# Table of work function and density of states near the Fermi level for films that contain tungsten

We list 10 films that contain tungsten in the table below. Each row shows the work function and density of states near the Fermi level of one crystal. These values were computed with PBEsol in GPAW. The structures used here were not relaxed with the same method. Their relaxation had been done with r2SCAN.

| crystal | crystal structure | film | work function (eV) | DOS within 0.2 eV of the Fermi level (states/eV per atom) |
|---|---|---|---|---|
| AlWO4(010) | P2_1/c | 4.5 Å | 4.7 | 0.22 |
| Zr2WSi2(100) | P4/mbm | 13.3 Å | 4.0 | 0.70 |
| Ta3W2C5(110) | – | 8 Å, W at the surface | 4.8 | 0.57 |
| WMoC(100) | Pca2_1 | 12.1 Å | 4.3 | 0.59 |
| TaW2Si6(100) | C2/m | 15.8 Å | 4.3 | 0.43 |
| WSnTe4(110) | Imma | 5.6 Å | 4.7 | 0.50 |
| ScWO4(010) | Cmmm | 13.9 Å | 4.6 | 0.47 |
| NbWSi2C4(11-20) | P3m1 | 6.3 Å | 4.3 | 0.20 |
| WAs(110) | I4_1md | 4.7 Å | 4.9 | 0.46 |
| Ti2NbWO8(001) | Immm | 10.2 Å | 4.4 | 0.66 |

No clear link between the density of states near the Fermi level and the work function appears in this table. Zr2WSi2(100) has the highest density of states near the Fermi level in the table, at 0.70 states/eV per atom. NbWSi2C4(11-20) has the lowest, at 0.20 states/eV per atom.